Mean nearest-neighbour distance and density calculated for crystals that contain tungsten

The following table contains calculated values of mean nearest-neighbour distance and density for 15 crystals that contain tungsten. The calculations were carried out in UPET with PET-OMat-S. No calculation is needed for the mean atomic mass, since it follows from the formula of each crystal.

| crystal | mean nearest-neighbour distance (Å) | mean atomic mass (u) | density (g/cm³) |
|---|---|---|---|
| TaW6 (C2/m) | 2.75 | 183.43 | 18.565 |
| TaW (P4/mmm) | 2.72 | 182.39 | 17.334 |
| Ta4W3 (R-3m) | 2.77 | 182.19 | 16.991 |
| W5Mo (C2/m) | 2.75 | 169.19 | 17.443 |
| W2Mo (Fmmm) | 2.75 | 154.54 | 15.991 |
| TaCoW (P3m1) | 2.63 | 141.24 | 15.435 |
| WMo (Cmm2) | 2.74 | 139.90 | 14.532 |
| WSi (Cmmm) | 2.55 | 105.96 | 12.052 |
| TiW3N2 (Imm2) | 2.12 | 104.57 | 14.184 |
| Hf3W3C5 (Cm) | 2.14 | 104.28 | 14.112 |
| TaWN2 (P3m1) | 1.98 | 98.20 | 12.974 |
| NiW2B2 (Immm) | 2.09 | 89.60 | 14.250 |
| NbW2CN2 (Cm) | 2.06 | 83.44 | 12.223 |
| La2WO6 (R-3) | 2.03 | 61.96 | 4.952 |
| W3MoB8 (P3m1) | 1.94 | 61.16 | 11.010 |

In general, the mean atomic mass tends to be higher where the mean nearest-neighbour distance is larger. This is a tendency, not a strict rule. An exception to this tendency is formed by W2Mo and TaW. The mean nearest-neighbour distance of W2Mo is larger (2.75 Å against 2.72 Å), yet its mean atomic mass (154.54 u) is lower than that of TaW (182.39 u). The mean nearest-neighbour distance ranges from 1.94 Å for W3MoB8 to 2.77 Å for Ta4W3.